# Crystals of three elements: elastic constant C44, density and Young's modulus

SevenNet calculations with SevenNet-l3i5 give the elastic constant C44, density and Young's modulus listed here for 10 crystals of three elements.

| crystal | structure | C44 (GPa) | density (g/cm³) | Young's modulus (GPa) |
|---|---|---|---|---|
| Mg2PI | R3m | 7.17 | 2.870 | 30 |
| Ga3Te2S | P-3m1 | 19.87 | 5.755 | 42 |
| HfSiO4 | F-43m | 29.22 | 3.202 | 63 |
| SrHfI2 | P-3m1 | 29.12 | 7.306 | 64 |
| Sn2SeO3 | R-3m | 38.08 | 5.760 | 88 |
| Al3CuPt | P-3m1 | 26.17 | 7.163 | 90 |
| InNi3Sn2 | P6/mmm | 33.54 | 8.326 | 95 |
| AlIn3N4 | P3m1 | 49.90 | 6.038 | 152 |
| FeNi4Pt2 | R-3m | 54.63 | 12.700 | 185 |
| ZrVN2 | P-3m1 | 88.81 | 6.527 | 271 |

A higher density is mostly found in crystals whose Young's modulus is higher. AlIn3N4 does not fit this trend. Its Young's modulus is higher than that of SrHfI2 (152 GPa against 64 GPa), yet its density is lower (6.038 g/cm³ against 7.306 g/cm³). Density ranges from 2.870 g/cm³ for Mg2PI to 12.700 g/cm³ for FeNi4Pt2.